Here we look at 12 crystals of space group Pm. The table shows their mean nearest-neighbour distance, estimated Vickers hardness and longitudinal speed of sound. We calculated these values with MACE-MPA-0, using MACE.

| crystal | mean nearest-neighbour distance (Å) | estimated Vickers hardness (GPa) | longitudinal speed of sound (km/s) |
|---|---|---|---|
| Al5InP4N2 | 2.1269 | 6.4 | 7.02 |
| Si10GeSn | 2.3912 | 6.5 | 6.78 |
| Si6SnC | 2.1726 | 6.1 | 6.36 |
| Al4As3P | 2.4358 | 5.2 | 6.33 |
| Al2InP2N | 2.1629 | 5.7 | 6.22 |
| SiGeSn4N8 | 1.9006 | 5.8 | 5.95 |
| Si4Sn3C | 2.2515 | 4.0 | 4.91 |
| In3AsPN | 2.3777 | 4.0 | 4.41 |
| AlIn3SbAs2P | 2.5612 | 3.5 | 4.20 |
| Ga3InSbAs2P | 2.5074 | 3.9 | 4.16 |
| Ga3InSb3P | 2.5588 | 3.6 | 3.96 |
| GaIn3Sb3P | 2.6503 | 2.9 | 3.70 |

A pattern appears when we sort by longitudinal speed of sound. As the longitudinal speed of sound becomes higher, the estimated Vickers hardness mostly becomes higher. Some crystals may break the pattern. Here is one exception. The longitudinal speed of sound of Al4As3P is 6.33 km/s, and that of SiGeSn4N8 is 5.95 km/s. So Al4As3P has the higher longitudinal speed of sound. But the estimated Vickers hardness of Al4As3P is lower: 5.2 GPa, compared with 5.8 GPa for SiGeSn4N8. Which crystal has the highest estimated Vickers hardness? The answer is Si10GeSn, with 6.5 GPa. The lowest estimated Vickers hardness is found for GaIn3Sb3P, with 2.9 GPa. Let us compare averages. The 4 crystals that contain antimony have a mean estimated Vickers hardness of 3.5 GPa. The rest have a mean estimated Vickers hardness of 5.5 GPa.